# Calculated density of states near the Fermi level, elastic constant C12 and elastic constant C11 of crystals that contain sulfur

The table lists density of states near the Fermi level, elastic constant C12 and elastic constant C11 for 6 crystals that contain sulfur, calculated with rev-vdW-DF2 in CP2K.

```
crystal    structure  DOS within 0.2 eV of the Fermi level (states/eV per atom)  C12 (GPa)  C11 (GPa)
CaYSbS        P4/mmm                                                       0.04      54.11        105
CaYAsS        P4/mmm                                                       0.03      58.46        132
TaPtSnS6        P3m1                                                       0.24      44.51        159
NbS2       CdI2 type                                                       0.59      33.52        165
NbMoSe3S        P3m1                                                       0.46      47.53        166
TaMoSe2S2      P-6m2                                                       0.45      51.92        188
```

The density of states near the Fermi level is highest for NbS2 (0.59 states/eV per atom) and lowest for CaYAsS (0.03 states/eV per atom). Sorting by elastic constant C12 roughly reverses the order by density of states near the Fermi level, with lower densities of states near the Fermi level mostly among crystals of higher elastic constant C12. An exception: NbMoSe3S has a higher elastic constant C12 than TaPtSnS6 (47.53 GPa against 44.51 GPa), yet its density of states near the Fermi level is higher (0.46 states/eV per atom against 0.24 states/eV per atom).